The table lists the maximum atomic spin moment and maximum gap near the Fermi level of 12 point defects in crystals that contain oxygen, calculated with HSEsol in VASP 6.6.1. The geometries used were relaxed with r2SCAN in advance.

| crystal | crystal structure | defect | max. spin moment of an atom (μB) | max. gap near the Fermi level (eV) |
|---|---|---|---|---|
| LaAlO3 | Imma | 12.5% Zn | 0.1 | 4.67 |
| TiO2 | Fd-3m | Ga-doped, cell of 24 atoms | 0.1 | 4.72 |
| K3NbO8 | I-42m | K vacancy (12-fold site), cell of 23 atoms | 0.1 | 3.73 |
| Na2MgC2O6 | R-3 | Mg vacancy, cell of 43 atoms | 0.1 | 5.90 |
| Ba2ZnMoO6 | Fm-3m | Zn vacancy, cell of 39 atoms | 0.2 | 3.15 |
| Sc3InO6 | Cm | 16.7% Zn | 0.2 | 3.96 |
| SrWO4 | I4_1/a | V-doped, cell of 24 atoms | 0.3 | 4.00 |
| SiCO4 | I4_1md | P-doped, cell of 24 atoms | 0.3 | 2.13 |
| Zn2Sn3O8 | P6_3mc | P-doped, cell of 26 atoms | 0.3 | 0.46 |
| Zr2HfTiO8 | I-42m | P-doped, cell of 24 atoms | 0.3 | 1.25 |
| SiGeO4 | P-42_1m | Ge vacancy, cell of 23 atoms | 0.6 | 3.01 |
| MnAl2O4 | spinel | Au-doped, cell of 28 atoms | 4.5 | 2.92 |

The maximum gap near the Fermi level and the maximum atomic spin moment broadly run in opposite directions: crystals with a larger maximum gap near the Fermi level generally have a smaller maximum atomic spin moment. V-doped SrWO4 and the Zn vacancy in Ba2ZnMoO6 run against this: V-doped SrWO4 has the larger maximum gap near the Fermi level (4.00 eV against 3.15 eV), yet its maximum atomic spin moment is larger, 0.3 μB against 0.2 μB. The Mg vacancy in Na2MgC2O6 has the largest maximum gap near the Fermi level (5.90 eV), while P-doped Zn2Sn3O8 has the smallest maximum gap near the Fermi level (0.46 eV).